The table lists the work function, surface energy and density of states near the Fermi level of 12 films that contain copper. All values were calculated with PBE in GPAW.

| crystal | crystal structure | film | work function (eV) | surface energy (J/m²) | DOS within 0.2 eV of the Fermi level (states/eV per atom) |
|---|---|---|---|---|---|
| CuAsS(010) | Pnma | 3.8 Å | 5.0 | 0.306 | 0.180 |
| CuSe2(100) | Pnnm | 12.7 Å | 5.0 | 0.364 | 0.519 |
| GaCuTe2(11-20) | R-3m | 6.1 Å | 4.7 | 0.390 | 0.709 |
| ZnCuS2(010) | Pmc2_1 | 19.5 Å | 5.7 | 0.401 | 0.712 |
| CuAuSn2(10-10) | P-3m1 | 7.5 Å | 4.2 | 0.650 | 0.567 |
| Cu3AuSn4(10-10) | P-3m1 | 7.4 Å | 4.2 | 0.700 | 0.554 |
| Ni3CuSn2(001) | Immm | 6.4 Å | 4.4 | 0.808 | 0.890 |
| YCu(110) | CsCl type | 14.8 Å | 3.2 | 1.057 | 0.766 |
| ScInCu2(110) | Heusler | 9.1 Å | 4.0 | 1.285 | 0.626 |
| TiCuSn(10-10) | P6_3mc | 3.8 Å | 4.5 | 1.371 | 1.635 |
| CoCuSiGe(010) | Pmn2_1 | 5.6 Å | 4.8 | 1.375 | 0.732 |
| CoNiCu(110) | I4mm | 3.5 Å | 4.8 | 1.997 | 1.101 |

CoNiCu(110) has the highest surface energy in the table, 1.997 J/m². CuAsS(010) has the lowest, 0.306 J/m². Crystals with a higher density of states near the Fermi level mostly have a higher surface energy as well. GaCuTe2(11-20) and Cu3AuSn4(10-10) go against this trend. GaCuTe2(11-20) has the higher density of states near the Fermi level of the two, 0.709 states/eV per atom against 0.554 states/eV per atom. Yet its surface energy is lower: 0.390 J/m² against 0.700 J/m². ZnCuS2(010) likewise goes against the tendency when set beside ScInCu2(110). Its density of states near the Fermi level of 0.712 states/eV per atom exceeds the 0.626 states/eV per atom of ScInCu2(110). However, the surface energy of ZnCuS2(010) is lower: 0.401 J/m², against 1.285 J/m² for ScInCu2(110).